# Band gaps in a set of crystals that contain gallium

For 6 crystals that contain gallium, the band gaps were calculated with vdW-DF-cx using Quantum ESPRESSO 7.5, and the results are given below. The crystal structures had been relaxed with PBE+D3(BJ) before these calculations. The mean atomic mass is taken from the formula, so it is not an output of the calculations.

```
crystal       structure  band gap (eV)  mean atomic mass (u)
Ga4Te2SeS          P3m1            0.4                    81
AlGa3Te2SeS        P3m1            0.5                    75
Al2Ga2Te2SeS       P3m1            0.7                    70
GaSbTeSe2           R3m            0.0                    95
Al3GaTe2SeS        P3m1            0.7                    65
La3Sc2GaTe9        P31m            0.5                   115
```

For the 3 crystals that contain aluminium, the mean band gap comes to 0.6 eV. The remaining crystals have a mean of 0.3 eV. As a tendency, the band gap decreases as the mean atomic mass increases, so crystals with a higher mean atomic mass mostly show a smaller band gap. Compared with Ga4Te2SeS, La3Sc2GaTe9 has a higher mean atomic mass (115 u against 81 u) but a larger band gap (0.5 eV against 0.4 eV), which runs against the trend.